A table of films with (110) faces with their work function, surface energy and mean nearest-neighbour distance

For 16 films with (110) faces, the work function, surface energy and mean nearest-neighbour distance were calculated with PBE, using GPAW, and are collected in the table that follows.

```
crystal          crystal structure    film  work function (eV)  surface energy (J/m²)  mean nearest-neighbour distance (Å)
WMoSi2Ge2(110)                C2/m   9.1 Å                4.88                    1.8                                2.593
GaCo(110)                CsCl type   4.1 Å                4.72                    1.6                                2.526
ZrTiSi2Ge2(110)               F222   6.6 Å                4.55                    1.5                                2.534
InSe(110)                rock salt   6.3 Å                4.55                    0.3                                2.868
MnZnPd2(110)                  Pmmm   4.5 Å                4.46                    1.2                                2.620
WSiGe(110)                    I4mm   9.2 Å                4.37                    1.9                                2.561
Ti2Pd(110)                  I4/mmm   4.4 Å                4.19                    1.8                                2.657
Sn(110)                   I4_1/amd  10.5 Å                4.19                    0.5                                3.001
ScHfRu2(110)                P4/mmm   9.1 Å                4.18                    2.2                                2.718
TaV4(110)                     C2/m   4.1 Å                4.17                    2.6                                2.338
LiAl(110)                    Fd-3m   9.0 Å                4.08                    0.7                                2.721
ScAuGe(110)           half-Heusler   8.9 Å                4.04                    1.4                                2.684
ScAuSn(110)           half-Heusler   9.2 Å                4.03                    1.2                                2.770
In(110)                        fcc  10.1 Å                3.80                    0.4                                3.225
ScAg(110)                CsCl type  12.2 Å                3.61                    1.1                                2.909
CaLi2Si(110)                P4/mmm   7.5 Å                3.12                    0.4                                2.761
```

On the whole, crystals with a larger mean nearest-neighbour distance have a lower surface energy. The tendency does not hold in every case. Compare ScHfRu2(110) and ZrTiSi2Ge2(110): the former has the larger mean nearest-neighbour distance (2.718 Å against 2.534 Å), but its surface energy is higher (2.2 J/m² against 1.5 J/m²). The mean nearest-neighbour distance hardly distinguishes ScHfRu2(110) (2.718 Å) from LiAl(110) (2.721 Å). The surface energy, however, does: 2.2 J/m² for ScHfRu2(110), 0.7 J/m² for LiAl(110).